### Mean nearest-neighbour distance and minimum direct gap for a set of crystals that contain beryllium

For each of 6 crystals that contain beryllium the table gives mean nearest-neighbour distance and minimum direct gap from PBE+D3(BJ) calculations run in ABINIT.

```json
[
  {"crystal": "BeO (wurtzite)", "mean nearest-neighbour distance (Å)": 1.642, "minimum direct gap (eV)": 7.719},
  {"crystal": "BeCl2 (CdI2 type)", "mean nearest-neighbour distance (Å)": 2.249, "minimum direct gap (eV)": 6.252},
  {"crystal": "BeBrCl (Pbam)", "mean nearest-neighbour distance (Å)": 2.081, "minimum direct gap (eV)": 5.977},
  {"crystal": "BeS (wurtzite)", "mean nearest-neighbour distance (Å)": 2.084, "minimum direct gap (eV)": 5.153},
  {"crystal": "BeSe (wurtzite)", "mean nearest-neighbour distance (Å)": 2.211, "minimum direct gap (eV)": 4.090},
  {"crystal": "BeTe (wurtzite)", "mean nearest-neighbour distance (Å)": 2.415, "minimum direct gap (eV)": 2.862}
]
```

The minimum direct gap ranges from 2.862 eV for BeTe to 7.719 eV for BeO. Crystals with a larger mean nearest-neighbour distance tend to have a smaller minimum direct gap. An exception: BeCl2 has a larger mean nearest-neighbour distance than BeS (2.249 Å against 2.084 Å), yet its minimum direct gap is larger (6.252 eV against 5.153 eV). In the series BeO 7.719 eV, BeS 5.153 eV, BeSe 4.090 eV, BeTe 2.862 eV, where one element moves down its group, the minimum direct gap falls at each step.